Calculated formation energy and band gap of crystals of space group C2/m that contain oxygen

The following table presents calculated values of the formation energy and band gap for 13 crystals of space group C2/m that contain oxygen. The calculations were performed in VASP 6.6.1 with PBE.

```
crystal	formation energy (eV/atom)	band gap (eV)
LuTaO4	-3.195	3.8
Lu2AlGaO6	-2.946	3.4
TaNbAl2O8	-2.836	1.6
HfZnO3	-2.651	3.4
HfWO4	-2.545	0.0
Li2V4O11	-2.306	1.3
Mg5SnO6	-2.281	1.0
Mg2GeSn2O8	-1.895	2.0
Sr3CdFe2O6	-1.887	0.0
Na3WMo2O6	-1.623	0.0
Mg2ZnCd3O6	-1.586	0.6
Ag2CO3	-0.677	0.4
Co2TeO	-0.025	0.0
```

A tendency can be observed for the formation energy to be lower in crystals whose band gap is larger, though not without exceptions. Mg2ZnCd3O6 departs from this tendency: its band gap is larger than that of HfWO4 (0.6 eV against 0.0 eV), yet its formation energy is higher (-1.586 eV/atom against -2.545 eV/atom).

With PBE, calculated band gaps tend to fall below the measured ones.